Maximum instantaneous d-shell moment, Sommerfeld coefficient and maximum lasting d-shell moment of crystals of space group P4/nmm

We ran PBEsol+DMFT calculations in w2dynamics 1.1.5 on the bands of Quantum ESPRESSO 7.5 for 10 crystals of space group P4/nmm, and the table gives their maximum instantaneous d-shell moment, Sommerfeld coefficient and maximum lasting d-shell moment. Structural relaxation was done beforehand, with r2SCAN. The calculations assume a paramagnet at 600 K.

```
crystal,max. instantaneous moment of a d shell (μB),Sommerfeld coefficient γ (mJ/(K²·mol of atoms)),max. lasting moment of a d shell (μB)
ZnCr4Ga,2.3,4.31,0.78
TaVSi,2.0,2.53,0.51
TiVAs,2.0,2.09,0.26
TiVN,1.9,1.54,0.17
HfTiSi,1.7,2.48,0.27
ZrTiGe,1.6,1.96,0.23
TiTaSi,1.6,1.50,0.13
TaRuN,1.5,1.67,0.19
CoSiGe,1.3,1.13,0.04
TaPd,0.8,1.16,0.00
```

No crystal here exceeds the maximum lasting d-shell moment of ZnCr4Ga, which is 0.78 μB, and none falls below that of TaPd, which is 0.00 μB. In most pairs, the crystal with the larger Sommerfeld coefficient also has the larger maximum lasting d-shell moment. The tendency does not hold for TaPd and CoSiGe. The Sommerfeld coefficient of TaPd is larger, at 1.16 mJ/(K²·mol of atoms) against 1.13 mJ/(K²·mol of atoms), but its maximum lasting d-shell moment is smaller: 0.00 μB against 0.04 μB.